## Results for point defects in crystals that contain selenium: change in volume per atom and density of states near the Fermi level

I calculated the change in volume per atom and density of states near the Fermi level of 15 point defects in crystals that contain selenium with r2SCAN+D3(BJ), using the unnamed plane-wave code, and the values are collected below.

```
crystal     crystal structure                      defect  change in volume (%)  DOS within 0.4 eV of the Fermi level (states/eV per atom)
NbW2Se2S4                  Cm   I-doped, cell of 27 atoms                  3.97                                                       0.22
Hf2TeSe2S                P3m1                       25% I                  1.90                                                       0.24
NbSeS                      Pm                    12.5% Bi                  4.36                                                       0.42
Bi3Se4                   R-3m   S-doped, cell of 28 atoms                 -0.72                                                       0.35
NbWSe4                  P-6m2  Bi-doped, cell of 24 atoms                  5.59                                                       0.49
Hf2TeSeS2                P3m1  Cl-doped, cell of 24 atoms                 -1.76                                                       0.28
TaSe2                P6_3/mmc                      25% Sb                  1.02                                                       0.57
PtSe2               CdI2 type  Ge-doped, cell of 27 atoms                  2.40                                                       0.13
Pt5Te2Se8                C2/m   S-doped, cell of 30 atoms                 -0.23                                                       0.25
ZrSnSe2S2                P2/m  Bi-doped, cell of 24 atoms                  0.80                                                       0.17
NbWTe2Se2               P-6m2                    12.5% Sb                 -1.09                                                       0.38
Sn2TeSeS2                  Cm  Br-doped, cell of 24 atoms                  2.83                                                       0.22
ZrHfTe2Se2               P3m1                      25% Bi                 -0.56                                                       0.23
AuSe                     C2/m  Br-doped, cell of 24 atoms                  1.42                                                       0.18
TaPt3Se4S4               P3m1  Br-doped, cell of 36 atoms                  0.91                                                       0.19
```

Of all entries, TaSe2 with 25% Sb shows the highest density of states near the Fermi level, at 0.57 states/eV per atom, while the lowest density of states near the Fermi level belongs to Ge-doped PtSe2, at 0.13 states/eV per atom. In this table I see no clear relation between the density of states near the Fermi level and the change in volume per atom. For the 3 crystals that contain platinum, the density of states near the Fermi level averages 0.19 states/eV per atom, while the others average 0.31 states/eV per atom.